The following values of electron affinity, ionisation energy and minimum direct gap were calculated for 10 films that contain tellurium with PBEsol, using GPAW 26.7.0. The crystal structures had been relaxed beforehand with PBE.

| crystal | crystal structure | film | electron affinity (eV) | ionisation energy (eV) | minimum direct gap (eV) |
|---|---|---|---|---|---|
| Cd3Te2Se(10-10) | – | 12 Å, Se at the surface | 4.6 | 5.64 | 1.08 |
| MgCd3Te2Se2(11-20) | P3m1 | 11.3 Å | 4.1 | 5.50 | 1.36 |
| InCuTe2(110) | I-42d | 4.5 Å | 4.0 | 4.88 | 0.91 |
| Cd4Te3Se(010) | Cm | 6.9 Å | 3.9 | 5.57 | 1.70 |
| Sn3Te2Se(11-20) | P-3m1 | 8.9 Å | 3.9 | 4.52 | 0.69 |
| GeSn2Te2Se(11-20) | P3m1 | 4.3 Å | 3.8 | 4.75 | 1.09 |
| Zn4TeS3(10-10) | – | 13 Å, Te at the surface | 3.8 | 4.49 | 0.73 |
| BeTe(11-20) | wurtzite | 14.0 Å | 3.3 | 5.32 | 2.24 |
| BaTe(110) | rock salt | 17.5 Å | 2.7 | 3.98 | 1.27 |
| Na2Te(010) | Pnma | 9.6 Å | 2.6 | 4.24 | 1.64 |

The ionisation energy ranges from 3.98 eV for BaTe(110) to 5.64 eV for Cd3Te2Se(10-10). As a rule, though with exceptions, the crystals with a larger electron affinity also have a higher ionisation energy.

The tendency does not hold for Sn3Te2Se(11-20) and BeTe(11-20). The electron affinity of Sn3Te2Se(11-20) is larger, 3.9 eV against 3.3 eV, but its ionisation energy, 4.52 eV, is lower than that of BeTe(11-20), 5.32 eV. Averaged over the 3 crystals that contain cadmium, the ionisation energy is 5.57 eV, against 4.60 eV for the rest.